# Computed volume per atom and density across crystals of space group Fmmm

Calculated volume per atom and density are given for 7 crystals of space group Fmmm, using PBEsol as implemented in VASP 6.6.1. Mean atomic mass is derived from composition, not from the calculations.

```
crystal,volume per atom (Å³),mean atomic mass (u),density (g/cm³)
Ti4Si3Ge,14.481,43.5,4.993
Al2Ni3Pt3,12.837,101.9,13.182
CaPd2Si2,17.080,61.8,6.010
VZn3,13.807,61.8,7.429
Pb5Te3S2,30.512,148.3,8.070
In2Cd3Ag3,19.499,111.3,9.479
Ta6W,17.361,181.4,17.346
```

The data show a tendency for mean atomic mass to be higher where density is higher. An exception is Al2Ni3Pt3, whose density of 13.182 g/cm³ exceeds that of Pb5Te3S2 (8.070 g/cm³), yet whose mean atomic mass (101.9 u) is lower than that of Pb5Te3S2 (148.3 u). The lower density of Pb5Te3S2 compared with Al2Ni3Pt3, despite heavier atoms, follows from the room its atoms occupy: the volume per atom is 30.512 Å³ against 12.837 Å³. Density is mean atomic mass divided by volume per atom.